**Properties of tellurium vacancies: gap between filled and empty levels, outward shift of the neighbours and maximum shift of a host atom**

For 7 tellurium vacancies, the gap between filled and empty levels, outward shift of the neighbours and maximum shift of a host atom were calculated with PBEsol, using the unnamed code, and are collected in the table.

```
crystal      crystal structure                                                defect  gap between filled and empty levels (eV)  mean outward shift of neighbours (Å)  max. shift of a host atom (Å)
BaTe                 CsCl type                          Te vacancy, cell of 31 atoms                                      0.00                                  0.18                          0.216
Pb5Te4Se                I4/mmm            Te vacancy (site 1 of 2), cell of 29 atoms                                      0.00                                 -0.11                          0.235
GaInTe2                      –    Te vacancy (next to 3 Ga), sheet, cell of 35 atoms                                      0.49                                 -0.35                          0.401
Sn2TeS3                   R-3m                          Te vacancy, cell of 23 atoms                                      0.13                                  0.08                          0.478
InTe                         –                   Te vacancy, sheet, cell of 35 atoms                                      0.68                                 -0.41                          0.482
ZnCdTe2                   P3m1            Te vacancy (site 3 of 6), cell of 35 atoms                                      0.70                                 -0.43                          0.720
Ge3SnTe2Se2                 P1  Te vacancy (next to 5 Ge and 1 Sn), cell of 31 atoms                                      0.00                                 -0.24                          1.028
```

In general, the outward shift of the neighbours is smaller where the gap between filled and empty levels is larger. One exception is given by the Te vacancy in Sn2TeS3 and the Te vacancy in Ge3SnTe2Se2, with values of gap between filled and empty levels of 0.13 eV and 0.00 eV and values of outward shift of the neighbours of 0.08 Å and -0.24 Å. Here the crystal with the larger gap between filled and empty levels, the Te vacancy in Sn2TeS3, has the larger outward shift of the neighbours.